### Density and mean nearest-neighbour distance of crystals of space group P6_3mc

The density and mean nearest-neighbour distance given below for 10 crystals of space group P6_3mc come from calculations with Stillinger-Weber in LAMMPS. Unlike the other columns, the mean atomic mass comes straight from the chemical formula and was not calculated.

| crystal | density (g/cm³) | mean atomic mass (u) | mean nearest-neighbour distance (Å) |
|---|---|---|---|
| Zn3Se2S | 4.9 | 64 | 2.4027 |
| ZnSe | 5.3 | 72 | 2.4546 |
| Zn2CdSe3 | 5.5 | 80 | 2.4756 |
| Cd4HgS5 | 5.4 | 81 | 2.5274 |
| Cd2HgS3 | 5.8 | 87 | 2.5280 |
| HgS | 7.7 | 116 | 2.5364 |
| Cd2TeS | 5.5 | 96 | 2.5991 |
| Zn3HgTe4 | 6.4 | 113 | 2.6617 |
| Zn3CdTe4 | 5.7 | 102 | 2.6633 |
| ZnCdTe2 | 5.8 | 108 | 2.6802 |

On the whole, crystals with a higher mean atomic mass also tend to have a larger mean nearest-neighbour distance, although the trend is not without exceptions. A counterexample is HgS, whose mean atomic mass (116 u) is higher than that of Zn3CdTe4 (102 u) but whose mean nearest-neighbour distance (2.5364 Å) is smaller than the value for Zn3CdTe4 (2.6633 Å). The mean nearest-neighbour distance is largest for ZnCdTe2 (2.6802 Å) and smallest for Zn3Se2S (2.4027 Å).